Notes on point defects in crystals that contain silicon: density of states near the Fermi level, defect formation energy, maximum shift of a host atom and outward shift of the neighbours

Here are 8 point defects in crystals that contain silicon. For each one we give the density of states near the Fermi level, defect formation energy, maximum shift of a host atom and outward shift of the neighbours, calculated with PBEsol in the unnamed code.

| crystal | crystal structure | defect | DOS within 0.4 eV of the Fermi level (states/eV per atom) | defect formation energy (eV) | max. shift of a host atom (Å) | mean outward shift of neighbours (Å) |
|---|---|---|---|---|---|---|
| CaZrCo4Si4 | C2/m | Co vacancy (site 1 of 2), cell of 29 atoms | 0.6 | 1.927 | 0.248 | -0.2 |
| NiPtSi2 | Pmc2_1 | Si vacancy (next to 4 Ni, 2 Pt and 2 Si), cell of 31 atoms | 0.3 | 1.659 | 0.107 | 0.0 |
| TiPd5Si | P4/mmm | Ti-on-Si antisite, cell of 28 atoms | 0.4 | 1.722 | 0.051 | 0.0 |
| Ni3IrSi4 | Pm | Ir-on-Ni antisite (site 3 of 3), cell of 32 atoms | 0.3 | -0.398 | 0.125 | 0.1 |
| BaSi2 | CdI2 type | Ba vacancy, cell of 26 atoms | 0.4 | 2.824 | 0.098 | 0.0 |
| CaMgSi2Ge2 | R3m | Ge-on-Si antisite (site 1 of 2), cell of 24 atoms | 0.2 | -0.130 | 0.070 | 0.0 |
| HfTi3Si8 | C222 | Ti vacancy (site 2 of 2), cell of 35 atoms | 0.4 | 4.138 | 0.128 | 0.0 |
| SiGeSn2 | P3m1 | Sn-on-Ge antisite (next to 1 Ge and 3 Sn), cell of 32 atoms | 0.2 | 0.247 | 0.131 | 0.1 |

In most cases a higher density of states near the Fermi level goes with a higher defect formation energy. The Co vacancy in CaZrCo4Si4 and the Ti vacancy in HfTi3Si8 break the pattern. The Co vacancy in CaZrCo4Si4 has the higher density of states near the Fermi level, at 0.6 states/eV per atom against 0.4 states/eV per atom. Its defect formation energy, 1.927 eV, is lower than the 4.138 eV of the Ti vacancy in HfTi3Si8. The defect formation energy spans a range from -0.398 eV for the Ir-on-Ni antisite in Ni3IrSi4 to 4.138 eV for the Ti vacancy in HfTi3Si8. We treat the defects as neutral. Atoms added or removed are exchanged with the pure elements, and the energies are given on that basis.